Computed volume per atom and density for a set of crystals of two elements

We report the volume per atom and density of 8 crystals of two elements, calculated at the MACE-MPA-0+D3(BJ) level with MACE. Unlike the other columns, the mean atomic mass is determined by the formula and not by calculation.

```
crystal	volume per atom (Å³)	mean atomic mass (u)	density (g/cm³)
NaC (Immm)	17.2	17.5	1.7
RbCl (P6_3/mmc)	44.4	60.5	2.3
CaCl2 (R-3m)	26.9	37.0	2.3
SiO2 (P6_222)	13.8	20.0	2.4
As2S3 (P-1)	24.1	49.2	3.4
BN (zinc blende)	5.9	12.4	3.5
AlN (P6_3/mmc)	9.7	20.5	3.5
BaI2 (CdI2 type)	50.1	130.4	4.3
```

On the whole, the data show a positive tendency, with a larger volume per atom mostly found alongside a higher mean atomic mass. Comparing AlN with NaC illustrates a departure from the trend. With a mean atomic mass of 20.5 u against 17.5 u, AlN might be expected to follow the pattern, yet its volume per atom of 9.7 Å³ is smaller than the 17.2 Å³ found for NaC. Across the table, the volume per atom spans from 5.9 Å³ in BN up to 50.1 Å³ in BaI2.